## Crystals of three elements: calculated density of states near the Fermi level, net spin moment per atom and degree of spin polarisation near the Fermi level

We begin with a table of 9 crystals of three elements. It shows the density of states near the Fermi level, net spin moment per atom and degree of spin polarisation near the Fermi level of each crystal, calculated in VASP with AM05. Before these calculations were made, the structures were relaxed with r2SCAN.

| crystal | structure | DOS within 0.2 eV of the Fermi level (states/eV per atom) | net moment per atom (μB) | degree of spin polarisation (%) |
|---|---|---|---|---|
| Mn2SiGe | P2_1 | 0.9 | 0.85 | 8 |
| SrCo2As2 | I4/mmm | 0.7 | 0.23 | 13 |
| HfCrN2 | P-3m1 | 0.4 | 0.59 | 27 |
| Sr2MnO3 | Immm | 0.2 | 0.58 | 29 |
| MnCo5Ni2 | I4/mmm | 1.2 | 1.56 | 42 |
| Cr2AlN | P6_3/mmc | 1.1 | 0.63 | 45 |
| Co3Ni4Cu3 | P3m1 | 1.0 | 0.69 | 58 |
| K2IrF6 | P-3m1 | 0.8 | 0.11 | 96 |
| TiCoF6 | Fm-3m | 0.8 | 0.38 | 100 |

Broadly speaking, the density of states near the Fermi level increases with the net spin moment per atom in this set, so that a larger net spin moment per atom generally means a higher density of states near the Fermi level. The trend does not hold for Sr2MnO3 and K2IrF6. Although the net spin moment per atom of Sr2MnO3 is larger (0.58 μB compared with 0.11 μB), its density of states near the Fermi level of 0.2 states/eV per atom is lower than the 0.8 states/eV per atom of K2IrF6. Mn2SiGe and Cr2AlN likewise do not follow the pattern. Of the two, Mn2SiGe has the larger net spin moment per atom (0.85 μB, compared with 0.63 μB for Cr2AlN). Its density of states near the Fermi level, however, is lower, with 0.9 states/eV per atom for Mn2SiGe and 1.1 states/eV per atom for Cr2AlN. Among these crystals, the net spin moment per atom is largest for MnCo5Ni2 and smallest for K2IrF6, with values of 1.56 μB and 0.11 μB respectively. Of the crystals in the table, 3 contain manganese. Their mean net spin moment per atom is 1.00 μB, whereas the remaining crystals have a mean of 0.44 μB.